Crystals of two elements: density of states at the Fermi level, elastic constant C11 and elastic constant C44

I ran PBEsol calculations in VASP 6.6.1 on 6 crystals of two elements, and the table below collects their density of states at the Fermi level, elastic constant C11 and elastic constant C44. The mean atomic mass needs no calculation. It is fixed by the formula.

| crystal | structure | mean atomic mass (u) | DOS at the Fermi level (states/eV per atom) | C11 (GPa) | C44 (GPa) |
|---|---|---|---|---|---|
| NbN | WC type | 53.5 | 0.115 | 604.0 | 235 |
| TaC | WC type | 96.5 | 0.804 | 536.3 | 87 |
| Ta2C | CdI2 type | 124.6 | 0.232 | 495.2 | 137 |
| ScAg4 | I4/m | 95.3 | 0.358 | 153.2 | 70 |
| SrGa2 | P6/mmm | 75.7 | 0.421 | 113.7 | 29 |
| LaMg7 | P4/mmm | 38.6 | 0.533 | 76.8 | 38 |

Of all entries, NbN shows the highest elastic constant C11, 604.0 GPa. At the other end is LaMg7, with 76.8 GPa. I see a tendency for a higher elastic constant C11 to go with a higher elastic constant C44. It is not without exceptions. I note an exception in TaC and Ta2C. The elastic constant C11 is 536.3 GPa for TaC and 495.2 GPa for Ta2C, and the elastic constant C44 is 87 GPa and 137 GPa, so the elastic constant C44 of TaC is lower.